**Computed density, maximum zone-centre phonon frequency without LO shift, lattice parameter a and minimum optical phonon frequency for crystals of space group P-4m2**

This memo covers 13 crystals of space group P-4m2. Their density, maximum zone-centre phonon frequency without LO shift, lattice parameter a and minimum optical phonon frequency come from optB88-vdW calculations run in CP2K 2026.2 and are given in the table that follows.

```
crystal   density (g/cm³)  max. phonon at Γ, no LO shift (cm⁻¹)  a (Å)  min. optical phonon at Γ (cm⁻¹)
ZnSnSb2              5.32                                   194   4.57                            51.75
KInSe2               3.64                                   214   4.26                            39.17
ZnSnAs2              5.18                                   230   4.25                            65.02
Ga2SbAs              5.11                                   234   4.26                            73.00
GaIn5As6             5.20                                   254   4.35                           −63.18
ZnSnP2               4.33                                   317   4.07                            84.22
LiInSe2              4.36                                   362   4.21                            66.01
GePb2C               7.86                                   397   4.11                            48.60
GeSn2C               5.79                                   434   4.00                            78.56
GaBSb2               5.56                                   499   4.05                            57.78
GaBAs2               5.10                                   586   3.71                           122.63
Pt2BrN              11.67                                   644   3.16                            90.81
Pt2NCl              11.51                                   686   3.07                            99.72
```

In most rows, a larger lattice parameter a is paired with a lower maximum zone-centre phonon frequency without LO shift. Treat this as a tendency, not a rule. A counterexample: GaIn5As6 (lattice parameter a 4.35 Å, maximum zone-centre phonon frequency without LO shift 254 cm⁻¹) and ZnSnAs2 (lattice parameter a 4.25 Å, maximum zone-centre phonon frequency without LO shift 230 cm⁻¹). The lattice parameter a of GaIn5As6 is larger, yet its maximum zone-centre phonon frequency without LO shift is higher. For ZnSnP2 317 cm⁻¹, ZnSnAs2 230 cm⁻¹, ZnSnSb2 194 cm⁻¹, where only one element changes down a group of the periodic table, the maximum zone-centre phonon frequency without LO shift decreases throughout. Splitting the table by whether the crystals contain zinc gives a mean maximum zone-centre phonon frequency without LO shift of 247 cm⁻¹ for those 3 crystals and 431 cm⁻¹ for the rest. A reminder for anyone new to these tables: phonon frequencies printed as negative numbers are imaginary frequencies. Their presence tells us that the structure is not stable in this form.